### Calculated Debye temperature, shear modulus and volume per atom of crystals of four elements

For each of 9 crystals of four elements, the table lists the Debye temperature, shear modulus and volume per atom. These are computed values, obtained with PET-OMAD-S as implemented in UPET.

```
crystal     structure  elastic Debye temperature (K)  shear modulus (GPa)  volume per atom (Å³)
NaLi2Y3S6        C2/m                          354.9                29.00                  20.5
Si4GeSnN8          Pm                          632.5                78.33                  11.7
ZrHf2TaN4        R-3m                          483.8               135.22                  11.2
In6SbAsP4        C222                          249.7                26.17                  27.2
YSc3AlN5           Cm                          770.6               130.65                  11.3
HfSi3Ge2N8         Pm                          526.0                67.19                  11.9
SnPb3Se2S2       Pmmm                          199.5                24.09                  26.6
Mg2SiSnN4         I-4                          587.1                70.75                  12.2
Ca6AsPCl6      P4/mmm                          372.0                28.55                  25.8
```

No crystal in the table exceeds the Debye temperature of YSc3AlN5, which is 770.6 K, and none falls below that of SnPb3Se2S2, which is 199.5 K. In most cases, the crystals with a higher shear modulus are also those with a higher Debye temperature. The tendency does not hold for ZrHf2TaN4 and Si4GeSnN8. With 135.22 GPa against 78.33 GPa, ZrHf2TaN4 has the higher shear modulus, but with 483.8 K against 632.5 K, its Debye temperature is lower. The 5 crystals that contain nitrogen have a mean Debye temperature of 600.0 K. For the others, the mean is 294.0 K.